### Calculated change in volume per atom and distance to the site's neighbours of point defects in crystals that contain silicon

For 15 point defects in crystals that contain silicon, the table shows change in volume per atom and distance to the site's neighbours. These are results of SevenNet-0 calculations run in SevenNet.

| crystal | crystal structure | defect | change in volume (%) | mean distance to neighbours (Å) |
|---|---|---|---|---|
| Pt2Si | P-62m | 5.56% Ni | 0.9 | 2.790 |
| Hf3Si2 | P4/mbm | 4.17% Nb | -0.5 | 2.749 |
| PdPtSi2 | Pmc2_1 | 12.5% Zn | 0.5 | 2.721 |
| Co3NiSiGe | Pm | 16.7% Pd | 5.0 | 2.666 |
| WSi2 | I4/mmm | V-doped, cell of 27 atoms | -0.7 | 2.599 |
| Mn3Si | Fm-3m | 12.5% Ge | 0.6 | 2.488 |
| SiGe3 | P3m1 | 25% P | 0.0 | 2.447 |
| Si9Ge | R3m | P-doped, cell of 30 atoms | -0.3 | 2.413 |
| YNi2Si2 | I4/mmm | 25% Cu | 1.4 | 2.371 |
| Ca2SiO4 | I4/mmm | Ga-doped, cell of 35 atoms | 3.8 | 1.960 |
| WSiC2 | P3m1 | 11.1% Fe | -1.9 | 1.959 |
| SiGeSn2O8 | Pm | 12.5% Al | -1.7 | 1.941 |
| SiGe2PbO8 | C2 | 6.25% N | 1.0 | 1.883 |
| Hf2SiSnO8 | I-4m2 | Ge-doped, cell of 48 atoms | 0.9 | 1.770 |
| HfSi2N4 | Cc | 4.17% O | 0.0 | 1.754 |

No clear pattern links the change in volume per atom to the distance to the site's neighbours among these crystals. The distance to the site's neighbours hardly differs between Ga-doped Ca2SiO4 and SiGeSn2O8 with 12.5% Al, 1.960 Å and 1.941 Å. Their change in volume per atom does: 3.8 % and -1.7 %.